## Crystals that contain indium: minimum direct gaps

For 13 crystals that contain indium, the table gives minimum direct gaps. Everything in it was computed with LDA in FLEUR MaX-R8.1. The structures themselves come from an earlier relaxation with PBEsol, not with the method used here. The values for mean atomic mass follow from the formula alone and weren't calculated.

```
crystal    structure  mean atomic mass (u)  minimum direct gap (eV)
GaInO3           R-3                 46.51                     1.90
Al2InAs3        P3m1                 65.59                     0.66
Al2InN3         P3m1                 35.13                     1.21
InAlN2        P4/mmm                 42.45                     2.38
Ga2InN3        P-3m1                 49.38                     1.13
In2SeS        Pmn2_1                 85.17                     1.19
Al5InAs6        P3m1                 58.27                     0.90
AlIn2P3        I-4m2                 58.26                     1.16
Y2Sc2InN5        R3m                 45.26                     1.11
InAlSb2          R3m                 96.33                     0.25
Sc3In2N5        R-3m                 43.45                     1.11
InF3            R-3c                 42.95                     4.04
Al2InP3         P3m1                 43.62                     1.74
```

- The largest minimum direct gap here belongs to InF3, at 4.04 eV. The smallest minimum direct gap belongs to InAlSb2, at 0.25 eV.
- There is a general tendency for the minimum direct gap to be smaller where the mean atomic mass is higher, with some exceptions.
- In2SeS and Y2Sc2InN5 go against it. The mean atomic mass of In2SeS is higher than that of Y2Sc2InN5 (85.17 u and 45.26 u), but the minimum direct gap of In2SeS is larger: 1.19 eV compared with 1.11 eV.
- Likewise for GaInO3 and Sc3In2N5, the mean atomic mass is higher for GaInO3 (46.51 u, compared with 43.45 u for Sc3In2N5), and still the minimum direct gap of GaInO3 is larger (1.90 eV, compared with 1.11 eV).
- Going down the group in Al2InN3 1.21 eV, Al2InP3 1.74 eV, Al2InAs3 0.66 eV, the minimum direct gap doesn't follow one direction all the way.
- Compare InAlN2 (mean atomic mass 42.45 u, minimum direct gap 2.38 eV) with InF3 (mean atomic mass 42.95 u, minimum direct gap 4.04 eV): close in the first, clearly apart in the second.